Table of volume per atom and formation energy for crystals that contain selenium

The volume per atom and formation energy shown here were obtained from PET-OMat-S+D3(BJ) calculations in UPET for 12 crystals that contain selenium. No calculation was needed for the mean atomic mass, as it was obtained from the formula of each crystal.

\begin{tabular}{lrrr}
\hline
crystal & volume per atom (Å³) & mean atomic mass (u) & formation energy (eV/atom) \\
\hline
ZnSe (NiAs type) & 18.7 & 72 & -0.402 \\
CdHgSeS (R3m) & 27.3 & 106 & -0.394 \\
ZnCd3Se2S2 (Pmm2) & 25.3 & 78 & -0.638 \\
W2SeS3 (Pm) & 18.3 & 90 & -0.850 \\
Ga8Te2Se3S3 (Cm) & 24.8 & 72 & -0.523 \\
HfSeS (Cm) & 23.0 & 97 & -1.520 \\
HfPtSe4 (P2/m) & 22.6 & 115 & -0.774 \\
Bi2Sb2Te3SeS2 (Cm) & 29.4 & 119 & -0.243 \\
W4TeSe6S (Cm) & 20.3 & 114 & -0.534 \\
MgCd5SeS5 (Cm) & 25.3 & 69 & -0.790 \\
ZnHgTeSe (Pmm2) & 28.7 & 118 & -0.294 \\
Bi3TeSe2 (P-3m1) & 30.7 & 152 & -0.258 \\
\hline
\end{tabular}

I found that a larger volume per atom usually went together with a higher formation energy. MgCd5SeS5 and ZnSe went against this. With 25.3 Å³, MgCd5SeS5 had a larger volume per atom than ZnSe, which had 18.7 Å³. Even so, the formation energy of MgCd5SeS5, -0.790 eV/atom, was lower than that of ZnSe, -0.402 eV/atom.